This table contains 11 sheets that contain sulfur. Their electron affinity, mean nearest-neighbour distance and minimum direct gap were computed in SIESTA 5.4.2 with WC.

| crystal | electron affinity (eV) | mean nearest-neighbour distance (Å) | minimum direct gap (eV) |
|---|---|---|---|
| ZrHfSe2S2 | 5.34 | 2.58 | 0.53 |
| BiSb5S9 | 5.21 | 2.72 | 0.85 |
| GeBiSbS4 | 5.08 | 2.65 | 0.93 |
| TiSn3S8 | 6.11 | 2.53 | 0.94 |
| Zr2SnS6 | 6.04 | 2.57 | 1.05 |
| ZrSn3S8 | 6.04 | 2.58 | 1.13 |
| HfSn3S8 | 6.00 | 2.58 | 1.17 |
| NbReWS6 | 4.38 | 2.41 | 1.42 |
| ZrHfSn2S8 | 5.43 | 2.54 | 1.49 |
| PtS2 | 4.69 | 2.40 | 1.91 |
| Ga2SeS | 3.63 | 2.40 | 2.55 |

A tendency is seen for the mean nearest-neighbour distance to fall as the minimum direct gap rises: a larger minimum direct gap mostly goes with a smaller mean nearest-neighbour distance. An exception is found in HfSn3S8 and TiSn3S8: the minimum direct gap of HfSn3S8 is larger (1.17 eV against 0.94 eV), yet its mean nearest-neighbour distance is larger (2.58 Å against 2.53 Å). GeBiSbS4 and ZrHfSe2S2 also depart from the tendency. Although a larger minimum direct gap is obtained for GeBiSbS4 (0.93 eV, compared with 0.53 eV for ZrHfSe2S2), its mean nearest-neighbour distance of 2.65 Å is larger than the 2.58 Å found for ZrHfSe2S2.